# Calculated maximum zone-centre phonon frequency without LO shift, lattice parameter a and minimum optical phonon frequency for crystals of space group P3m1 that contain germanium

The following table collects the maximum zone-centre phonon frequency without LO shift, lattice parameter a and minimum optical phonon frequency for 11 crystals of space group P3m1 that contain germanium. Every entry comes from a calculation with PBEsol in CP2K 2026.2.

| crystal | max. phonon at Γ, no LO shift (cm⁻¹) | a (Å) | min. optical phonon at Γ (cm⁻¹) |
|---|---|---|---|
| Ge3Sn | 253.59 | 4.221 | 39.0 |
| SiGe2Pb | 354.99 | 4.192 | 27.8 |
| SiGe5 | 381.46 | 4.034 | 53.1 |
| SiGe3 | 381.58 | 3.994 | 57.5 |
| Si6GeSn5 | 450.41 | 4.215 | 32.4 |
| Si7Ge | 496.80 | 3.863 | 70.9 |
| TaGe2B | 546.71 | 3.763 | 109.9 |
| Ge3C | 581.38 | 3.614 | 64.5 |
| ZrGeC2 | 653.33 | 3.458 | 120.2 |
| SrGaGeH | 1095.46 | 4.236 | 117.2 |
| BaAlGeH | 1203.44 | 4.377 | 110.8 |

There is no obvious tendency linking lattice parameter a and minimum optical phonon frequency among these crystals. The lattice parameter a alone does not settle the minimum optical phonon frequency. For Ge3Sn and SrGaGeH, the lattice parameter a is 4.221 Å and 4.236 Å, nearly equal, but the minimum optical phonon frequency is 39.0 cm⁻¹ and 117.2 cm⁻¹.